### The mean nearest-neighbour distance, surface energy and band gap of films that contain mercury

Below are 13 films that contain mercury with their mean nearest-neighbour distance, surface energy and band gap, each calculated with PBEsol using GPAW.

| crystal | crystal structure | film | mean nearest-neighbour distance (Å) | surface energy (J/m²) | band gap (eV) |
|---|---|---|---|---|---|
| ZnCdHgTe3(100) | Imm2 | 9.0 Å | 2.68 | 0.3 | 1.1 |
| HgTe(110) | zinc blende | 6.9 Å | 2.77 | 0.2 | 0.8 |
| HgSe(11-20) | wurtzite | 6.5 Å | 2.60 | 0.2 | 1.1 |
| NaScCdHg(110) | P4mm | 7.4 Å | 2.94 | 0.8 | 0.0 |
| Zn5HgTe6(010) | Cm | 19.5 Å | 2.62 | 0.3 | 1.2 |
| MgZnHgS3(11-20) | P3m1 | 4.0 Å | 2.29 | 0.3 | 2.8 |
| Zn3HgS4(010) | Cm | 5.8 Å | 2.30 | 0.4 | 2.2 |
| HgSnN2(11-20) | P3m1 | 5.3 Å | 2.04 | 0.9 | 0.3 |
| LaHg2(11-20) | P6/mmm | 12.5 Å | 3.04 | 1.0 | 0.0 |
| Cd5HgTe3Se3(010) | Cm | 20.0 Å | 2.66 | 0.3 | 0.6 |
| CdHgS2(100) | Pmn2_1 | 4.2 Å | 2.44 | 0.3 | 1.9 |
| Ti2HgSn(110) | Pmmm | 4.8 Å | 2.71 | 1.2 | 0.0 |
| Cd2HgSe2S(100) | Imm2 | 6.4 Å | 2.55 | 0.3 | 1.2 |

Averaged over the 4 crystals that contain sulfur, the band gap is 2.0 eV. For the rest of the table it is 0.6 eV. In general, crystals with a larger mean nearest-neighbour distance have a smaller band gap, although the relation is only approximate. The trend does not hold for Zn5HgTe6(010) and HgSnN2(11-20). With 2.62 Å against 2.04 Å, Zn5HgTe6(010) has the larger mean nearest-neighbour distance, and still its band gap, at 1.2 eV, is larger than that of HgSnN2(11-20), at 0.3 eV.